Here we compare 18 crystals of three elements. For each, the table gives the density and mean nearest-neighbour distance. These were calculated with AM05, using SIESTA.

| crystal | structure | density (g/cm³) | mean nearest-neighbour distance (Å) |
|---|---|---|---|
| ZnSnO3 | I4/mcm | 6.5 | 2.076 |
| Ge2CO6 | C222 | 3.5 | 1.557 |
| ZrMoN2 | P3m1 | 8.2 | 2.210 |
| CsK2Sb | Heusler | 3.4 | 3.739 |
| LaAl3Hg | I4mm | 6.6 | 2.738 |
| In4Ni3Ag | P4/mmm | 9.5 | 2.733 |
| CaCu2Ge2 | I4/mmm | 6.1 | 2.566 |
| Ba4BiSb | I4mm | 5.7 | 3.566 |
| YGaP2 | P-4m2 | 3.6 | 2.490 |
| Ba3SnO | Pm-3m | 5.7 | 2.942 |
| Cu3AsSe4 | I-42m | 5.6 | 2.396 |
| CdSiN2 | R-3m | 4.6 | 1.807 |
| InCu9Sn2 | P-6m2 | 8.7 | 2.558 |
| ZrWN2 | P-6 | 10.9 | 2.090 |
| TaBO4 | I4_1/amd | 8.0 | 1.569 |
| Hf5As5O2 | C2/m | 10.7 | 2.383 |
| Zn2NCl | P3m1 | 4.7 | 2.032 |
| Cd5TeS4 | I-4m2 | 5.0 | 2.583 |

CsK2Sb has the largest mean nearest-neighbour distance here, 3.739 Å. Ge2CO6 has the smallest, 1.557 Å. In this table, knowing the mean nearest-neighbour distance of a crystal tells us little about its density. Compare ZnSnO3 with ZrWN2. The mean nearest-neighbour distance is almost equal, 2.076 Å against 2.090 Å. The density, however, is 6.5 g/cm³ against 10.9 g/cm³.